**Calculated density and volume per atom of crystals that contain antimony**

The values below are calculated, not measured. They give the density and volume per atom of 12 crystals that contain antimony, from PBE runs in CP2K 2026.2. Unlike the other columns, the mean atomic mass follows directly from the formula.

```
crystal,density (g/cm³),volume per atom (Å³),mean atomic mass (u)
Ca2Sn2Pb3Sb (P-4m2),7.469,29.5,132.6
GeSnSb4Te8 (P1),5.687,35.4,121.4
InSb (Pmmn),6.875,28.6,118.3
ZnSnSb2 (I-42d),5.356,33.1,106.9
InAlSb2 (Pmn2_1),4.796,33.3,96.3
In2Ni3Sb2 (C2/m),8.207,18.8,92.7
ScPdSb (half-Heusler),6.924,21.8,91.0
Al2Ga3Sb4P (Imm2),4.592,28.2,78.1
Co2SbAsS2 (P2_1),6.597,15.9,63.1
PbSbAsO6 (P312),6.350,14.5,55.5
BSbN2 (R3m),5.897,11.3,40.1
Li3Sb (Fm-3m),3.350,17.7,35.6
```

Of all crystals here, GeSnSb4Te8 has the largest volume per atom. Its value is 35.4 Å³. The smallest volume per atom belongs to BSbN2, with 11.3 Å³. As a rule, the volume per atom is larger where the mean atomic mass is higher. The rule does not always hold.

Compare Ca2Sn2Pb3Sb and InAlSb2: mean atomic mass 132.6 u and 96.3 u, volume per atom 29.5 Å³ and 33.3 Å³. Here the crystal with the higher mean atomic mass has the smaller volume per atom, against the trend. Group the crystals that contain tin. There are 3 of them, with a mean volume per atom of 32.7 Å³. The others average 21.1 Å³. These calculations do not show whether all of these crystals can be made. Some of them exist only on paper.